### A survey of density and lattice parameter a in crystals of the Cu3Au type

The table below lists the calculated density and lattice parameter a of 8 crystals of the Cu3Au type, obtained with PBE+D4 in VASP. The mean atomic mass is included for reference. It follows from the formula and is not an outcome of the calculations.

| crystal | density (g/cm³) | mean atomic mass (u) | a (Å) |
|---|---|---|---|
| In3Se | 6.8 | 105.86 | 4.704 |
| Tl3Cu | 11.4 | 169.17 | 4.620 |
| GdIn3 | 8.5 | 125.43 | 4.604 |
| ScAl3 | 3.1 | 31.48 | 4.058 |
| ScGa3 | 6.4 | 63.53 | 4.044 |
| ScRu3 | 9.8 | 87.04 | 3.899 |
| Ni3Si | 8.1 | 51.04 | 3.470 |
| AlC3 | 3.1 | 15.75 | 3.240 |

The mean atomic mass and the density tend to rise together, with a higher mean atomic mass generally accompanied by a higher density. Still, there are departures from the trend, such as In3Se and ScRu3. Here In3Se has the higher mean atomic mass, at 105.86 u against 87.04 u, while its density is lower, at 6.8 g/cm³ against 9.8 g/cm³. The heavier atoms of In3Se would on their own make it denser than ScRu3. What tips the balance is the space they occupy: 26.0 Å³ per atom for In3Se, against 14.8 Å³ for ScRu3. With density given by mean atomic mass over volume per atom, that difference accounts for the result.